Calculated values of density of states near the Fermi level, maximum shift of a host atom and outward shift of the neighbours are tabulated for 10 point defects in crystals that contain silicon. The method is r2SCAN and the unnamed program.

```
crystal,crystal structure,defect,DOS within 0.4 eV of the Fermi level (states/eV per atom),max. shift of a host atom (Å),mean outward shift of neighbours (Å)
SiGe2Pb,P3m1,"Ge vacancy (next to 1 Pb and 3 Si), cell of 31 atoms",0.268,2.14,-0.5
SiGeSn,P3m1,"Ge vacancy (next to 4 Sn), cell of 23 atoms",0.241,0.41,-0.2
TiMoSi2C4,P3m1,"C-on-Si antisite (site 2 of 2), cell of 32 atoms",0.337,0.28,-0.2
Ni2Pd2Si3Ge,Pm,"Si vacancy (site 3 of 3), cell of 31 atoms",0.258,0.21,0.0
Ti3Co3SiGe2,P-6,"Co vacancy, cell of 26 atoms",0.651,0.15,0.0
Ti4Ni3IrSi4,Pm,"Ir-on-Ni antisite (site 3 of 3), cell of 24 atoms",0.578,0.09,0.0
HfCoNiSi2,C2/m,"Hf vacancy, cell of 29 atoms",0.575,0.08,0.0
ZrCo2Si2,I4/mmm,"Co-on-Si antisite, cell of 25 atoms",0.552,0.06,0.0
LaFeSi,P4/nmm,"La vacancy, cell of 23 atoms",0.772,0.05,0.0
TaWSi4,Cmmm,"Ta-on-W antisite, cell of 36 atoms",0.227,0.02,0.0
```

The maximum shift of a host atom tends to fall as the outward shift of the neighbours rises. The largest maximum shift of a host atom belongs to the Ge vacancy in SiGe2Pb (2.14 Å) and the smallest to the Ta-on-W antisite in TaWSi4 (0.02 Å). Splitting the table, the 4 crystals that contain germanium average 0.73 Å in maximum shift of a host atom, while the others average 0.10 Å.